**Results: ionisation energy, band gap and electron affinity of sheets that contain tungsten**

Below are the ionisation energy, band gap and electron affinity of 9 sheets that contain tungsten. Every value was computed with r2SCAN using VASP 6.6.1. Before these calculations, all structures had been relaxed using PBE+D3(BJ).

| crystal | form | ionisation energy (eV) | band gap (eV) | electron affinity (eV) |
|---|---|---|---|---|
| WMoSe4 | single layer | 5.4 | 1.648 | 3.739 |
| WMo3S8 | single layer | 6.1 | 1.910 | 4.143 |
| WMoTeSe3 | 2 layers | 4.6 | 1.002 | 3.639 |
| WSe2 | 2 layers | 5.1 | 1.407 | 3.709 |
| W5Se4S6 | single layer | 5.6 | 1.940 | 3.645 |
| WO2 | 4 layers | 6.5 | 1.185 | 5.277 |
| WMoO4 | single layer | 6.9 | 1.250 | 5.633 |
| WS2 | parallel, S over S | 5.7 | 1.790 | 3.894 |
| WMoSe2S2 | single layer | 5.7 | 1.798 | 3.858 |

- W5Se4S6 has the largest band gap in the table, at 1.940 eV, while WMoTeSe3 has the smallest band gap, at 1.002 eV.
- Knowing the band gap of a crystal in this table tells one little about its ionisation energy.
- The mean band gap is 1.859 eV for the 4 crystals that contain sulfur and 1.298 eV for all the others.